Calculations with PBEsol, run in SIESTA, supplied the volume per atom and density of the 7 crystals of space group P3m1 collected in the table below. The mean atomic mass shown alongside follows from the formula alone and is not a calculated result.

```
crystal      mean atomic mass (u)  volume per atom (Å³)  density (g/cm³)
Al2BiP                      73.48                  26.1              4.7
Al3Sb2P                     59.24                  26.5              3.7
Sc2InN3                     41.13                  14.7              4.6
Al3Ga3PN5                   32.59                  12.3              4.4
Ti3Ta3Al2C4                 65.70                  12.7              8.6
ZnSiP2                      38.85                  19.2              3.4
MgPbS2                      73.91                  28.3              4.3
```

Broadly speaking, a higher mean atomic mass goes hand in hand with a larger volume per atom in this table. Ti3Ta3Al2C4 and ZnSiP2 go against the tendency: Ti3Ta3Al2C4 has the higher mean atomic mass of the two (65.70 u against 38.85 u), while its volume per atom is smaller (12.7 Å³ against 19.2 Å³). The volume per atom spans a range from 12.3 Å³ for Al3Ga3PN5 up to 28.3 Å³ for MgPbS2.